Computed bulk modulus, elastic constant C44 and maximum zone-centre phonon frequency without LO shift for crystals of two elements

Calculations with MACE-MPA-0+D3(BJ) in MACE supply the bulk modulus, elastic constant C44 and maximum zone-centre phonon frequency without LO shift of 13 crystals of two elements, which the following table sets side by side.

```
crystal             bulk modulus (GPa)  C44 (GPa)  max. phonon at Γ, no LO shift (cm⁻¹)
CdTe (wurtzite)                   38.1       8.67                                   142
InTe (P6_3/mmc)                   22.8       8.59                                   197
ZnSe (zinc blende)                65.2      39.13                                   205
GaSb (zinc blende)                54.3      37.89                                   210
HfSe2 (CdI2 type)                 30.8      13.26                                   212
CdS (zinc blende)                 56.8      22.22                                   224
GaAs (zinc blende)                73.8      48.88                                   259
AlSb (zinc blende)                61.8      33.82                                   291
GaP (zinc blende)                 82.9      50.34                                   342
LiCl (wurtzite)                   25.7       7.75                                   375
WS2 (R3m)                         59.7       7.86                                   428
BSb (zinc blende)                140.1      70.86                                   462
BAs (zinc blende)                185.2     102.90                                   546
```

Between LiCl, at 7.75 GPa, and BAs, at 102.90 GPa, lie the elastic constants C44 of all the other crystals. Crystals with a higher bulk modulus mostly have a higher elastic constant C44 as well.

With a bulk modulus of 59.7 GPa, WS2 outranks HfSe2 at 30.8 GPa. Its elastic constant C44, however, comes out lower: 7.86 GPa for WS2 against 13.26 GPa for HfSe2. In the series BSb 70.86 GPa, AlSb 33.82 GPa, GaSb 37.89 GPa, only one element changes, moving down a group of the periodic table, yet the elastic constant C44 neither rises nor falls all the way.